This brief covers 8 crystals of space group P-3m1. Their band gaps, as listed in the table, were calculated with HSE06 in VASP 6.6.1. The structures used here are those obtained from an earlier relaxation with PBE+D3(BJ). The mean atomic mass requires no calculation beyond the formula and is given for reference.

```
crystal   mean atomic mass (u)  band gap (eV)
ZrSnTe4                 120.06            0.0
Bi2SeS2                 112.21            0.3
ReWSe2S2                 98.69            0.0
ZrSnSe4                  87.64            0.8
ZrSnS4                   56.36            1.6
SiSn3S8                  53.39            1.8
Mg3H4Se5                 39.32            3.5
MgB2H8                    4.91            6.1
```

Along ZrSnS4 1.6 eV, ZrSnSe4 0.8 eV, ZrSnTe4 0.0 eV, the band gap declines consistently as the varying element descends its group. The table shows band gap and mean atomic mass moving in opposite directions: where the band gap is larger, the mean atomic mass is mostly lower. Bi2SeS2 and ReWSe2S2 run against this tendency. The band gap of Bi2SeS2 is larger (0.3 eV against 0.0 eV), yet its mean atomic mass is higher (112.21 u against 98.69 u).